Results for crystals that contain silicon: density and basal-plane phonon-limited resistivity at 300 K

The table below contains 9 crystals that contain silicon, together with their density and basal-plane phonon-limited resistivity at 300 K as calculated in the unnamed code with PBEsol.

| crystal | structure | density (g/cm³) | basal-plane phonon-limited resistivity at 300 K (μΩ cm) |
|---|---|---|---|
| SrSi2 | I4_1/amd | 3.614 | 26 |
| MoSi2 | I4/mmm | 6.347 | 16 |
| YSi2 | R-3m | 3.937 | 12 |
| TaWSi4 | P4/mmm | 9.536 | 11 |
| VSiGe | P4/nmm | 6.265 | 11 |
| Nb2Si | CdI2 type | 6.873 | 15 |
| TaMo2SiC4 | P3m1 | 7.572 | 32 |
| Ti4AlSiN2 | P-6m2 | 4.580 | 17 |
| NbSi2 | I4/mmm | 5.698 | 11 |

In this set of crystals, the basal-plane phonon-limited resistivity at 300 K does not follow the density in any recognizable way.